Point defects in crystals that contain bismuth, calculated defect formation energy and maximum shift of a host atom

Below are the defect formation energy and maximum shift of a host atom of 7 point defects in crystals that contain bismuth. The values come from r2SCAN+D3(BJ)-ATM calculations done in the unnamed code, not from measurement.

| crystal | crystal structure | defect | defect formation energy (eV) | max. shift of a host atom (Å) |
|---|---|---|---|---|
| Mg2BiSb3O12 | Cmm2 | O vacancy (site 2 of 6), cell of 35 atoms | 4.080 | 0.3 |
| Zn2BiSbO6 | R-3 | Zn-on-Sb antisite, cell of 40 atoms | 4.004 | 0.2 |
| YPdBi | half-Heusler | Bi vacancy, cell of 23 atoms | 4.001 | 0.1 |
| LiRuBi2O6 | P2_1/c | O vacancy (4-fold site), cell of 39 atoms | 3.196 | 0.3 |
| SrAgBiSe3 | P2_1/m | Se vacancy (next to 1 Ag, 2 Bi and 3 Sr), cell of 23 atoms | 2.186 | 0.6 |
| TaBiS4 | Cm | Bi vacancy, cell of 35 atoms | 1.693 | 0.9 |
| YBiTeO2 | I4mm | Y interstitial, cell of 26 atoms | −0.079 | 2.2 |

In most cases, the crystal with the higher defect formation energy has the smaller maximum shift of a host atom. Against the tendency, the maximum shift of a host atom of the O vacancy in Mg2BiSb3O12 is larger than that of the Bi vacancy in YPdBi (0.3 Å against 0.1 Å), even though the O vacancy in Mg2BiSb3O12 has the higher defect formation energy (4.080 eV against 4.001 eV). The maximum shift of a host atom ranges from 0.1 Å for the Bi vacancy in YPdBi to 2.2 Å for the Y interstitial in YBiTeO2. The defect energies are given for neutral defects, with atoms exchanged with the pure elements.